### Computed mean nearest-neighbour distance, formation energy and density for crystals that contain titanium

This table covers 11 crystals that contain titanium. Its columns give the mean nearest-neighbour distance, formation energy and density, computed with LDA using CP2K 2026.2. The mean atomic mass is the exception among the columns. It follows from the formula alone.

| crystal | mean nearest-neighbour distance (Å) | formation energy (eV/atom) | density (g/cm³) | mean atomic mass (u) |
|---|---|---|---|---|
| Ti4AlPbC2 (P-6m2) | 2.29 | −0.750 | 6.7 | 56.21 |
| ZrTiSi2Ge2 (F222) | 2.61 | −0.543 | 6.1 | 56.75 |
| TiSe2 (P4_2/nmc) | 2.53 | −0.810 | 5.7 | 68.60 |
| TiGeO4 (Pmn2_1) | 1.88 | −2.691 | 5.3 | 30.75 |
| Ti4AlSiC2 (P-6m2) | 2.24 | −0.842 | 4.4 | 33.82 |
| TiO2 (Pbca) | 1.86 | −3.404 | 4.3 | 26.62 |
| TiC (zinc blende) | 2.01 | −0.143 | 4.0 | 29.94 |
| ZrTiS4 (P-3m1) | 2.46 | −1.626 | 3.9 | 44.56 |
| TiAl3 (P4/mmm) | 2.74 | −0.194 | 3.4 | 32.20 |
| Ti2N2O (Cmc2_1) | 1.83 | −2.123 | 2.9 | 27.95 |
| TiGeO4 (F-43m) | 1.72 | −2.502 | 2.3 | 30.75 |

TiC has the highest formation energy here, −0.143 eV/atom. TiO2 has the lowest, −3.404 eV/atom. Put the formation energy next to the mean nearest-neighbour distance. Where the formation energy is higher, the mean nearest-neighbour distance is mostly larger as well.

TiC and TiSe2 break the pattern. The formation energy of TiC is higher: −0.143 eV/atom against −0.810 eV/atom. But its mean nearest-neighbour distance is smaller: 2.01 Å against 2.53 Å. 4 of the crystals contain oxygen. Their average formation energy comes to −2.680 eV/atom. The other crystals average −0.701 eV/atom.